# Calculated minimum optical phonon frequency, longitudinal speed of sound, density and volume per atom of crystals of space group Pm

The minimum optical phonon frequency, longitudinal speed of sound, density and volume per atom of 12 crystals of space group Pm are listed below. They were computed with SevenNet, using SevenNet-l3i5.

| crystal | min. optical phonon at Γ (cm⁻¹) | longitudinal speed of sound (km/s) | density (g/cm³) | volume per atom (Å³) |
|---|---|---|---|---|
| Nb3Al3N8 | 87.8 | 6.512 | 4.1 | 13.693 |
| Al3BiO6 | 41.5 | 5.014 | 4.4 | 14.718 |
| In2AsP | 45.1 | 4.203 | 5.0 | 28.026 |
| ZrHfTi2Si8 | 103.5 | 6.583 | 5.3 | 15.500 |
| BaCaHf2O6 | 55.0 | 5.173 | 7.2 | 14.481 |
| CoNi2AuSi4 | 63.2 | 5.315 | 7.6 | 13.344 |
| HfTiCr2N2 | 92.0 | 5.440 | 8.6 | 11.589 |
| InCu2Ag | 61.1 | 3.697 | 9.1 | 15.952 |
| Zr4PdPt3Si4 | 79.3 | 5.104 | 9.7 | 16.639 |
| Hf4Cr2C3N3 | 74.6 | 5.237 | 10.9 | 11.373 |
| Hf4W2C3N3 | 31.2 | 5.075 | 13.9 | 11.537 |
| Ta2W3C2N3 | 54.6 | 5.902 | 15.2 | 10.672 |

Of all crystals in the table, ZrHfTi2Si8 has the highest longitudinal speed of sound, at 6.583 km/s. The lowest longitudinal speed of sound belongs to InCu2Ag, at 3.697 km/s. The table shows a link between the two properties. A higher minimum optical phonon frequency mostly comes with a higher longitudinal speed of sound. Compare Zr4PdPt3Si4 with Ta2W3C2N3. The minimum optical phonon frequency is higher for Zr4PdPt3Si4 (79.3 cm⁻¹) than for Ta2W3C2N3 (54.6 cm⁻¹). Still, the longitudinal speed of sound of Zr4PdPt3Si4 is lower, at 5.104 km/s against 5.902 km/s. InCu2Ag is another exception. Its minimum optical phonon frequency is higher than that of Hf4W2C3N3, at 61.1 cm⁻¹ against 31.2 cm⁻¹. Yet its longitudinal speed of sound is lower, at 3.697 km/s against 5.075 km/s.